Using SevenNet-l3i5 in SevenNet, we computed the mean nearest-neighbour distance, Poisson's ratio and Debye temperature of 13 crystals that contain oxygen. The table summarizes these results.

```
crystal            mean nearest-neighbour distance (Å)  Poisson's ratio  elastic Debye temperature (K)
CuBiO3 (R-3c)                                   1.9444            0.331                          296.6
HfTiMn2O6 (R3)                                  2.0021            0.348                          426.9
HfSi2GeO8 (P2)                                  1.8267            0.308                          571.9
ScAlIn2O6 (R3)                                  2.0065            0.310                          529.6
Ti2Se2O (P-6m2)                                 2.3321            0.316                          354.4
Sr2NbAlO6 (Fm-3m)                               2.1082            0.267                          599.4
BaSrHf2O6 (Fm-3m)                               2.2591            0.247                          481.3
NaYGe2O6 (P4/mmm)                               2.0263            0.258                          646.0
ScGaSnO5 (P2/m)                                 1.9681            0.306                          492.6
Hf2TiRuO8 (P2)                                  1.9822            0.351                          420.5
ScAuO2 (R-3m)                                   2.0922            0.378                          290.7
Hf2Sn3O10 (R-3m)                                2.1875            0.342                          381.0
CsLiWO4 (F-43m)                                 2.0808            0.341                          196.1
```

Among these crystals, the mean nearest-neighbour distance is largest for Ti2Se2O (2.3321 Å). It is smallest for HfSi2GeO8 (1.8267 Å). The Debye temperature and the mean nearest-neighbour distance show no clear relation in this table.